# Computed outward shift of the neighbours, defect formation energy and maximum shift of a host atom for hafnium vacancies in crystals that contain nitrogen

Calculated outward shift of the neighbours, defect formation energy and maximum shift of a host atom (method PET-OMAD-S, code UPET) are tabulated for 10 hafnium vacancies in crystals that contain nitrogen.

| crystal | crystal structure | defect | mean outward shift of neighbours (Å) | defect formation energy (eV) | max. shift of a host atom (Å) |
|---|---|---|---|---|---|
| ZrHfN | Pmn2_1 | Hf vacancy, cell of 23 atoms | 0.1 | 3.61 | 0.175 |
| HfMoN2 | P-6m2 | Hf vacancy, cell of 31 atoms | 0.0 | 3.20 | 0.151 |
| Zr2Hf4C3N3 | Cm | Hf vacancy (next to 3 C and 3 N), cell of 23 atoms | 0.1 | 6.13 | 0.124 |
| Hf3CN2 | P-3m1 | Hf vacancy (next to 6 N), cell of 23 atoms | 0.1 | 3.43 | 0.106 |
| Hf5CN4 | R-3m | Hf vacancy (site 3 of 3), cell of 29 atoms | 0.1 | 5.05 | 0.100 |
| HfTi2N3 | P-3m1 | Hf vacancy, cell of 47 atoms | 0.1 | 2.84 | 0.099 |
| Zr2HfTiN4 | P4/mmm | Hf vacancy, cell of 31 atoms | 0.1 | 3.45 | 0.092 |
| HfTi3N4 | R-3m | Hf vacancy, cell of 31 atoms | 0.1 | 2.73 | 0.086 |
| ZrHf4N5 | R-3m | Hf vacancy (site 1 of 2), cell of 29 atoms | 0.1 | 2.39 | 0.081 |
| ZrHf3N4 | Pmmm | Hf vacancy (site 1 of 2), cell of 31 atoms | 0.1 | 2.55 | 0.062 |

A higher defect formation energy mostly goes with a larger maximum shift of a host atom. Compare the Hf vacancy in Hf5CN4 and the Hf vacancy in HfMoN2: defect formation energy 5.05 eV and 3.20 eV, maximum shift of a host atom 0.100 Å and 0.151 Å. Despite the higher defect formation energy, the Hf vacancy in Hf5CN4 has the smaller maximum shift of a host atom. The energies refer to neutral defects and to atoms taken from or given to the pure elements.